## Product of resistivity and mean free path and Drude plasma energy of crystals that contain antimony

We calculate the product of resistivity and mean free path and Drude plasma energy of 10 crystals that contain antimony with PBEsol in VASP and collect the values in the table below.

| crystal | resistivity × mean free path (×10⁻¹⁶ Ω m²) | Drude plasma energy (eV) |
|---|---|---|
| Ga2SbP (R-3m) | 8.8 | 7.872 |
| TiRuSb (half-Heusler) | 9.5 | 3.741 |
| SrCu2Sb2 (P-3m1) | 18.4 | 4.032 |
| InSb (C2/m) | 7.8 | 9.090 |
| CuAgSb2 (P-3m1) | 9.8 | 7.147 |
| Sc3Sb2S (P-3m1) | 23.5 | 3.292 |
| AgSb (WC type) | 8.8 | 8.409 |
| TaSb2 (I4/mcm) | 13.4 | 4.340 |
| CuAgPdSb (P3m1) | 9.9 | 6.715 |
| MnCo2Sb (Heusler) | 12.9 | 5.105 |

A larger product of resistivity and mean free path tends to go with a lower Drude plasma energy. Compare MnCo2Sb with TiRuSb: MnCo2Sb has the larger product of resistivity and mean free path (12.9 ×10⁻¹⁶ Ω m² versus 9.5 ×10⁻¹⁶ Ω m²) but the higher Drude plasma energy (5.105 eV versus 3.741 eV). Of all entries, Sc3Sb2S reaches the largest product of resistivity and mean free path (23.5 ×10⁻¹⁶ Ω m²), while InSb stays at the smallest (7.8 ×10⁻¹⁶ Ω m²).